# Table of lattice parameter b and band gap for crystals of space group Cmcm

Here we look at 6 crystals of space group Cmcm. The table shows their lattice parameter b and band gap. We calculated these values with PBE+D3, using GPAW.

```
crystal	b (Å)	band gap (eV)
BaSn	12.579	0.0
BaGe	12.028	0.0
BaSi	11.975	0.0
CsAgO	11.338	1.5
CsAuO	10.727	1.7
LiHO	10.526	3.7
```

The band gap and the lattice parameter b tend to move in opposite directions. Where the band gap is larger, the lattice parameter b is usually smaller. A few crystals may not follow this. Now split the table into two groups. 3 crystals contain oxygen. Their mean band gap is 2.3 eV. The remaining crystals have a mean band gap of 0.0 eV.